Calculated mean nearest-neighbour distance and band gap of single layers

For this exercise I calculated the mean nearest-neighbour distance and band gap of 11 single layers with PBEsol, running Quantum ESPRESSO, and collected the results in the table below.

```
crystal,mean nearest-neighbour distance (Å),band gap (eV)
Sc2GeTe2S2,2.643,0.0
CdHgCl4,2.639,2.7
Zr3TiSe8,2.608,0.0
CoI2,2.608,0.0
LaClO,2.607,4.2
NbAlAs2I2,2.595,0.5
VMoTe2Se2,2.558,0.0
TaMoSe2S2,2.451,0.0
GaIn3S4,2.440,1.9
ReMoS4,2.377,0.0
VSeS,2.375,0.0
```

No crystal in the table has a mean nearest-neighbour distance above that of Sc2GeTe2S2 (2.643 Å) or below that of VSeS (2.375 Å). In this table, band gap and mean nearest-neighbour distance are not related in any clear way.